The table lists mean nearest-neighbour distance, effective electron mass, electronic permittivity and density for 8 crystals of 5 elements, calculated with PBEsol in the unnamed plane-wave code.

| crystal | structure | mean nearest-neighbour distance (Å) | electron mass (mₑ) | electronic relative permittivity | density (g/cm³) |
|---|---|---|---|---|---|
| BaSrCa2Nb2O9 | P-3m1 | 2.092 | 0.8 | 4.004 | 4.5 |
| Sr2Li2SeSF2 | P4mm | 2.460 | 0.5 | 4.030 | 3.9 |
| CuAg2Se3C3N3 | Cm | 1.555 | 0.4 | 4.311 | 3.7 |
| SrAlGaGe2O8 | P3 | 1.806 | 0.4 | 2.937 | 3.9 |
| Na2Li2AgBr2Cl3 | Imm2 | 2.683 | 0.4 | 3.378 | 3.4 |
| Li2YSbTeSe3 | Pm | 2.780 | 0.3 | 10.745 | 5.2 |
| Al2Ga3InAsN5 | P3 | 1.990 | 0.2 | 7.140 | 5.5 |
| MgZnAlCuTe4 | I-4 | 2.611 | 0.1 | 8.513 | 5.0 |

At the top of the density range is Al2Ga3InAsN5 with 5.5 g/cm³. At the bottom is Na2Li2AgBr2Cl3 with 3.4 g/cm³. As a rule, the electronic permittivity is higher in crystals whose density is higher. An exception: BaSrCa2Nb2O9 has a higher density than CuAg2Se3C3N3 (4.5 g/cm³, 3.7 g/cm³), while its electronic permittivity of 4.004 is lower than the 4.311 of CuAg2Se3C3N3. The 3 crystals that contain aluminium have a mean density of 4.8 g/cm³. The others average 4.1 g/cm³. Some of these crystals exist only on paper. The calculations do not show which of them can be made.